Computed volume per atom, formation energy and density: crystals that contain nitrogen

The table lists volume per atom, formation energy and density for 9 crystals that contain nitrogen, calculated with PET-OMAD-S in UPET.

```
crystal,structure,volume per atom (Å³),formation energy (eV/atom),density (g/cm³)
Sc3AlGaN5,Cmcm,10.366,-1.470,4.8
Al5BN6,P3m1,9.750,-1.303,3.3
NbAlN2,P3m1,11.689,-1.035,5.3
Al2GaInN4,R3m,11.909,-0.814,5.1
MgCN2,P6_3/mmc,10.839,-0.694,2.5
AlGa2SbN4,Pm,12.436,-0.348,5.7
GaInN2,P-6m2,13.109,-0.013,6.7
ZnSnN2,Pca2_1,13.525,-0.010,6.5
Hg2Ge2N3Cl3,R3,16.953,-0.003,6.8
```

Formation energy ranges from −1.470 eV/atom for Sc3AlGaN5 to −0.003 eV/atom for Hg2Ge2N3Cl3. Crystals with a higher formation energy mostly have a larger volume per atom as well. The trend fails for Al5BN6 against Sc3AlGaN5. Formation energy: −1.303 eV/atom and −1.470 eV/atom. Volume per atom: 9.750 Å³ and 10.366 Å³. So Al5BN6 has the higher formation energy, yet its volume per atom is smaller. Among the 5 crystals that contain aluminium, the mean formation energy is −0.994 eV/atom. Among the others it is −0.180 eV/atom.